**Calculated density and mean nearest-neighbour distance for crystals of space group Pm**

This file holds density and mean nearest-neighbour distance for 19 crystals of space group Pm. The values come from MACE-MPA-0+D3(BJ) calculations run in MACE 0.3.16. The mean atomic mass is given by the formula of each crystal. It is not a result of the calculations.

```
crystal	density (g/cm³)	mean atomic mass (u)	mean nearest-neighbour distance (Å)
Cs2AsPH4O8	3.4	31.5	1.4812
Al2GaIn2P5	3.8	50.8	2.4051
Zr3Si2GeN8	4.5	36.8	1.8447
MgCd3Se2S2	4.6	72.9	2.5404
ZnAl2GeN4	4.6	31.0	1.8793
Ba2SeSO6	4.6	48.2	1.8678
Sb8SeS11	4.8	70.3	2.5483
In2SeS	4.9	85.2	2.5667
GaInSe2	5.2	85.6	2.5409
Sb4Te2SeS3	5.5	91.7	2.6583
TaVSe5	5.5	89.5	2.3351
Ba2SrTi3O9	5.7	43.3	2.0687
HfTi2SiO8	5.8	35.9	1.8920
PtSn3Se3S5	5.8	79.0	2.5399
AlGaIn2N4	6.1	47.8	1.9651
BiSb3Te2Se4	6.7	114.5	2.8687
ZnCdBi4O12	7.9	67.0	2.1286
W3MoSe6S2	8.2	98.8	2.4756
W4Se7S	8.9	110.0	2.5087
```

BiSb3Te2Se4 has the largest mean nearest-neighbour distance in the table, 2.8687 Å. Cs2AsPH4O8 has the smallest mean nearest-neighbour distance, 1.4812 Å. In most cases, the mean nearest-neighbour distance is larger where the mean atomic mass is higher. This is a tendency, not a rule. One exception is TaVSe5. It has a higher mean atomic mass than Sb8SeS11 (89.5 u against 70.3 u), but its mean nearest-neighbour distance is smaller (2.3351 Å against 2.5483 Å).